# Crystals that contain silver: volume per atom, minimum direct gap and density

Calculations with AM05 in VASP gave the volume per atom, minimum direct gap and density of 10 crystals that contain silver, which are listed in the table. Unlike the other columns, the mean atomic mass came directly from the formula of each crystal.

| crystal | volume per atom (Å³) | minimum direct gap (eV) | mean atomic mass (u) | density (g/cm³) |
|---|---|---|---|---|
| K2VAgTe4 (Fddd) | 34.38 | 0.687 | 93 | 4.51 |
| Na3Tl2Ag3Se4 (Cm) | 26.56 | 1.155 | 93 | 5.82 |
| InAgGeSe4 (I-4) | 26.20 | 0.857 | 87 | 5.53 |
| Cs2CuAgO2 (C2/m) | 28.30 | 1.343 | 78 | 4.59 |
| K2VAgSe4 (Fddd) | 29.13 | 1.101 | 69 | 3.94 |
| Ag2ClF (P4/mmm) | 17.70 | 2.249 | 68 | 6.34 |
| TaAgO3 (cubic perovskite) | 12.38 | 2.158 | 67 | 9.04 |
| AlAgS2 (P3m1) | 17.92 | 1.932 | 50 | 4.61 |
| ZnAgAsO4 (I-4) | 14.90 | 1.369 | 45 | 4.97 |
| LiAgF2 (P3m1) | 12.82 | 1.874 | 38 | 4.95 |

In most pairs of crystals, the one with the larger volume per atom had the smaller minimum direct gap. Cs2CuAgO2 and InAgGeSe4 did not fit this. The volume per atom of Cs2CuAgO2 was larger (28.30 Å³ against 26.20 Å³), but its minimum direct gap, 1.343 eV, was larger than the 0.857 eV of InAgGeSe4. Likewise, Ag2ClF had a larger volume per atom than LiAgF2, 17.70 Å³ compared with 12.82 Å³. Its minimum direct gap, at 2.249 eV, was nevertheless larger than the 1.874 eV recorded for LiAgF2.

Calculations of this kind do not show whether a crystal can be made, and some of the crystals here exist only on paper.